**Crystals of space group C2: band gaps**

For 8 crystals of space group C2, band gaps were computed at the LDA level with Quantum ESPRESSO, as listed below. The crystal structures had been relaxed with PBEsol before these calculations. Mean atomic mass needs no calculation. The formula fixes it.

```
crystal    band gap (eV)  mean atomic mass (u)
InAu4Sn              0.0                   170
In4N3F3              0.0                    56
Te11Se               0.0                   124
Si3Ge3N8             3.0                    30
LiScAs2O7            3.6                    29
SiGe3O8              3.7                    31
Hf2SiGeO8            4.5                    49
Si3GeO8              4.7                    24
```

Averaged over the 4 crystals that contain oxygen, the band gap is 4.1 eV. The remaining entries average 0.8 eV. A larger band gap tends to go with a lower mean atomic mass in this set. Counterexample: Hf2SiGeO8, band gap 4.5 eV, mean atomic mass 49 u, against Si3Ge3N8, band gap 3.0 eV, mean atomic mass 30 u. The band gap is larger for Hf2SiGeO8, the mean atomic mass higher.